# Basal-plane Drude plasma energy, elastic constant C33 and elastic constant C12 for a set of crystals of space group R-3m

This section reports the basal-plane Drude plasma energy, elastic constant C33 and elastic constant C12 of 12 crystals of space group R-3m. The values were computed at the r2SCAN level using the unnamed code.

| crystal | basal-plane Drude plasma energy (eV) | C33 (GPa) | C12 (GPa) |
|---|---|---|---|
| ZrMoSi2 | 4.228 | 179.1 | 93.17 |
| Ta2Nb3 | 7.139 | 257.6 | 153.79 |
| ZrTaSi2 | 4.383 | 184.3 | 78.48 |
| TiTaGe2 | 4.357 | 181.9 | 80.46 |
| Ti2CO | 6.600 | 424.8 | 145.53 |
| HfNbSi2 | 4.332 | 185.4 | 78.59 |
| Mg2Ni3N | 3.714 | 243.9 | 108.15 |
| Nb2W3 | 6.573 | 344.6 | 182.64 |
| NbW4 | 6.973 | 452.4 | 194.45 |
| Ta2Re3 | 6.213 | 515.6 | 221.14 |
| HfNbB2 | 6.282 | 328.1 | 116.17 |
| AuPt | 7.346 | 275.7 | 167.75 |

The table shows a tendency for the elastic constant C33 to grow as the elastic constant C12 grows. The tendency does not hold for ZrMoSi2 and ZrTaSi2: ZrMoSi2 has the higher elastic constant C12, 93.17 GPa against 78.48 GPa, but a lower elastic constant C33, 179.1 GPa against 184.3 GPa. Among the 3 entries that contain silicon, the mean elastic constant C33 is 182.9 GPa. Among the other entries, it is 336.1 GPa. The elastic constant C33 ranges from 179.1 GPa for ZrMoSi2 to 515.6 GPa for Ta2Re3.